My calculations with WC in Quantum ESPRESSO 7.5 gave the minimum direct gaps of the 11 crystals that contain scandium shown in the table. Before these calculations, I had relaxed the crystal structures with r2SCAN. The mean atomic mass in the table is not a result of my calculations. It follows directly from the formula of each crystal.

| crystal | structure | minimum direct gap (eV) | mean atomic mass (u) |
|---|---|---|---|
| ScGaN2 | Pmmn | 1.433 | 36 |
| ScGa2InN4 | P4mm | 0.984 | 44 |
| Sc2InN3 | I4/mmm | 0.520 | 41 |
| ScAlN2 | Pmmn | 0.831 | 25 |
| Sc3Al3Ga2N8 | Cm | 1.552 | 29 |
| Sc2Ti2O7 | C2/m | 3.856 | 27 |
| Sc3Al3Ga2As8 | Cmm2 | 0.576 | 60 |
| YSc2In2N5 | R3m | 1.627 | 48 |
| YSc3Al2N6 | Cm | 2.633 | 30 |
| ScCu3Se3 | R-3 | 0.716 | 68 |
| ScNbPb2O6 | Amm2 | 2.768 | 65 |

As far as this table shows, the mean atomic mass does not follow the minimum direct gap in any obvious way. The minimum direct gap ranges from 0.520 eV for Sc2InN3 to 3.856 eV for Sc2Ti2O7.